Below are calculated maximum atomic spin moment and density of states near the Fermi level for 11 films that contain cobalt. The method throughout is LDA, and the code is Quantum ESPRESSO. Keep in mind that the geometries were taken from a PBEsol relaxation done beforehand.

```
crystal        crystal structure                     film  max. spin moment of an atom (μB)  DOS within 0.2 eV of the Fermi level (states/eV per atom)
Co2Ni(0001)            CdI2 type                   18.0 Å                             1.771                                                      1.097
AlCo(11-20)                 R-3m                    9.4 Å                             0.987                                                      1.053
Co3Ir2(0001)                   –  10 Å, Ir at the surface                             1.679                                                      1.127
Al2CoCu(110)              P4/mmm                   10.1 Å                             0.003                                                      0.594
Co2Ru(100)                  C2/m                    9.0 Å                             1.743                                                      1.320
CoCuSi(110)                    –   8 Å, Cu at the surface                             0.001                                                      0.787
Ti2Co(101)                I4/mmm                   11.3 Å                             0.000                                                      1.063
CoNi2(0001)            CdI2 type                   18.0 Å                             1.759                                                      1.272
CdCoIrSi(110)               P4mm                    8.0 Å                             0.550                                                      0.830
CaCo2As2(101)                  –   7 Å, As at the surface                             0.001                                                      0.579
AlCo2Pt(100)              I4/mmm                    9.1 Å                             1.431                                                      1.236
```

The maximum atomic spin moment and the density of states near the Fermi level mostly rise together here, with a few crystals out of step. Take Al2CoCu(110) (maximum atomic spin moment 0.003 μB, density of states near the Fermi level 0.594 states/eV per atom) and Ti2Co(101) (maximum atomic spin moment 0.000 μB, density of states near the Fermi level 1.063 states/eV per atom). The first has the larger maximum atomic spin moment, but its density of states near the Fermi level is lower, which goes against the trend. Of all the entries, Co2Ni(0001) has the largest maximum atomic spin moment, at 1.771 μB, and Ti2Co(101) has the smallest, at 0.000 μB.